Point defects in crystals that contain zinc: change in volume per atom, maximum gap near the Fermi level and distance to the site's neighbours

For 8 point defects in crystals that contain zinc we computed the change in volume per atom, maximum gap near the Fermi level and distance to the site's neighbours with PBEsol in VASP 6.6.1, and the results are collected in the table.

| crystal | crystal structure | defect | change in volume (%) | max. gap near the Fermi level (eV) | mean distance to neighbours (Å) |
|---|---|---|---|---|---|
| ZnN2O6 | Pa-3 | Ga-doped, cell of 36 atoms | -1.8 | 3.198 | 2.002 |
| Zn3CdTe2S2 | Cmm2 | 12.5% As | -1.7 | 0.454 | 2.436 |
| Mg2ZnO3 | I4/mmm | 10% Li, +1.6% biaxial strain in the (001) plane | -0.7 | 2.714 | 2.184 |
| ScZnInO4 | R3m | N-doped, cell of 28 atoms | 0.2 | 1.014 | 2.056 |
| ZnSiN2 | R3m | Al-doped, cell of 28 atoms | 0.3 | 1.012 | 1.796 |
| MgZn5O6 | P3m1 | 6.67% Ga | 0.7 | 0.537 | 1.888 |
| ZnSiAs2 | I-42d | Cd-doped, cell of 32 atoms | 1.4 | 1.001 | 2.571 |
| ZnSiO3 | R3m | In-doped, cell of 35 atoms | 2.7 | 1.875 | 2.173 |

Among these crystals, Ga-doped ZnN2O6 has the smallest change in volume per atom, -1.8 %, while In-doped ZnSiO3 has the largest change in volume per atom, 2.7 %. The change in volume per atom does not follow the maximum gap near the Fermi level in any clear way across these crystals.